Table of mean nearest-neighbour distance, density and formation energy for crystals that contain manganese

I ran PBEsol calculations in Quantum ESPRESSO for 11 crystals that contain manganese, and the table gives their mean nearest-neighbour distance, density and formation energy. Mean atomic masses are taken from the formulas and are not calculated results.

| crystal | structure | mean nearest-neighbour distance (Å) | density (g/cm³) | formation energy (eV/atom) | mean atomic mass (u) |
|---|---|---|---|---|---|
| K4Na2MnCl8 | I4/mmm | 2.780 | 2.09 | -1.7566 | 36.06 |
| CaMnCoP2 | I-4m2 | 2.355 | 5.11 | -0.9388 | 43.18 |
| MnRhS4 | P2_1/c | 2.232 | 5.76 | -0.7114 | 47.68 |
| MnS2 | Pnma | 2.246 | 4.22 | -0.5932 | 39.69 |
| MnAuS2 | R-3m | 2.282 | 7.99 | -0.4695 | 79.01 |
| Mn2CdNi4Si | R-3m | 2.383 | 8.34 | -0.1736 | 60.64 |
| MnFeNi4Pd2 | P4/mmm | 2.549 | 9.71 | -0.0818 | 69.80 |
| Mn3Fe | Cu3Au type | 2.435 | 8.97 | 0.0042 | 55.16 |
| MnFeCo3Pd3 | R-3m | 2.609 | 9.97 | 0.0551 | 75.86 |
| Mn2Sb | P4/nmm | 2.644 | 8.16 | 0.1275 | 77.21 |
| MnAuP | P-62m | 2.411 | 10.31 | 0.1296 | 94.29 |

Crystals with a higher density mostly have a higher formation energy as well. An exception to this is MnFeNi4Pd2. Its density (9.71 g/cm³) is higher than that of Mn2Sb (8.16 g/cm³), yet its formation energy (-0.0818 eV/atom) is lower than the 0.1275 eV/atom of Mn2Sb.